# Log entry: volume per atom, net spin moment per atom and formation energy of crystals that contain oxygen

For 7 crystals that contain oxygen I ran PBE calculations in GPAW 26.7.0 to get the volume per atom, net spin moment per atom and formation energy. The values are in the table.

| crystal | volume per atom (Å³) | net moment per atom (μB) | formation energy (eV/atom) |
|---|---|---|---|
| ZrTi2NbO8 (Imm2) | 11.6 | 0.07 | -2.98 |
| Ba2ZrVO6 (P4/mmm) | 13.8 | 0.10 | -2.92 |
| TiTaV2O8 (Pm) | 10.9 | 0.25 | -2.61 |
| Ba2MnNiO6 (P4/mmm) | 12.5 | 0.41 | -1.74 |
| LaCr2BO6 (R32) | 10.8 | 0.60 | -2.09 |
| Na2CrO2 (Immm) | 13.9 | 0.66 | -1.40 |
| Mn2CdSnO6 (R3) | 11.8 | 0.80 | -1.42 |

The formation energy runs from -2.98 eV/atom for ZrTi2NbO8 up to -1.40 eV/atom for Na2CrO2. As a rough rule, a higher formation energy comes with a larger net spin moment per atom in these crystals. Compare Ba2MnNiO6 and LaCr2BO6. The formation energy of Ba2MnNiO6 is higher (-1.74 eV/atom against -2.09 eV/atom), and still its net spin moment per atom is smaller (0.41 μB against 0.60 μB).

Whether every crystal here can be made is not something these calculations show. Some are only on paper.